### Computed band gap, formation energy, lattice parameter c and density for crystals of space group R3 that contain sulfur

We calculated the band gap, formation energy, lattice parameter c and density of 8 crystals of space group R3 that contain sulfur with r2SCAN+D3(BJ), using VASP, and collect the results here.

\begin{tabular}{lrrrr}
\hline
crystal & band gap (eV) & formation energy (eV/atom) & c (Å) & density (g/cm³) \\
\hline
Hf3Se5S & 0.91 & -1.6196 & 18.50 & 7.201 \\
Hf3SeS5 & 1.27 & -1.8396 & 17.83 & 6.289 \\
TiSn2Se3S3 & 0.29 & -0.7486 & 18.04 & 4.815 \\
SnBiPS6 & 0.83 & -0.2732 & 17.40 & 4.661 \\
ZrHfTiS6 & 0.80 & -1.7648 & 17.37 & 4.415 \\
VSb2S6 & 0.00 & -0.4194 & 18.28 & 3.988 \\
VS6N2 & 0.00 & 0.0597 & 17.55 & 2.926 \\
VP2S6 & 0.00 & -0.5597 & 18.76 & 2.702 \\
\hline
\end{tabular}

In general, crystals with a larger band gap have a lower formation energy, although the relation is only approximate. Compare SnBiPS6 and TiSn2Se3S3. The band gap is larger for SnBiPS6 (0.83 eV against 0.29 eV), but the formation energy of SnBiPS6 is higher (−0.2732 eV/atom against −0.7486 eV/atom), contrary to the trend. Of all the crystals listed, VS6N2 has the highest formation energy (0.0597 eV/atom) and Hf3SeS5 the lowest (−1.8396 eV/atom).